Elastic constant C12, density of states near the Fermi level and volume per atom of crystals that contain tellurium

For 6 crystals that contain tellurium we calculated the elastic constant C12, density of states near the Fermi level and volume per atom with r2SCAN, using VASP 6.6.1, and the results are collected in the following table.

```
crystal    structure  C12 (GPa)  DOS within 0.2 eV of the Fermi level (states/eV per atom)  volume per atom (Å³)
Hf2TeN2        P-3m1      129.9                                                        0.1                  16.2
YTe        rock salt       16.9                                                        0.6                  29.3
HgTe       rock salt       40.0                                                        0.6                  28.3
Rh3Pb2Te2       R-3m       62.9                                                        0.4                  22.1
ThTe       rock salt       19.6                                                        0.8                  31.6
HgCdTe2       P4/mmm       42.3                                                        0.4                  28.2
```

On the whole, the volume per atom goes down as the elastic constant C12 goes up: where the elastic constant C12 is higher, the volume per atom tends to be smaller. The tendency does not hold everywhere. Compare ThTe and YTe: the elastic constant C12 is 19.6 GPa for ThTe and 16.9 GPa for YTe, while the volume per atom is 31.6 Å³ for ThTe and 29.3 Å³ for YTe, so the volume per atom of ThTe is larger. Of the crystals in the table, Hf2TeN2 has the highest elastic constant C12, at 129.9 GPa, and YTe has the lowest elastic constant C12, at 16.9 GPa.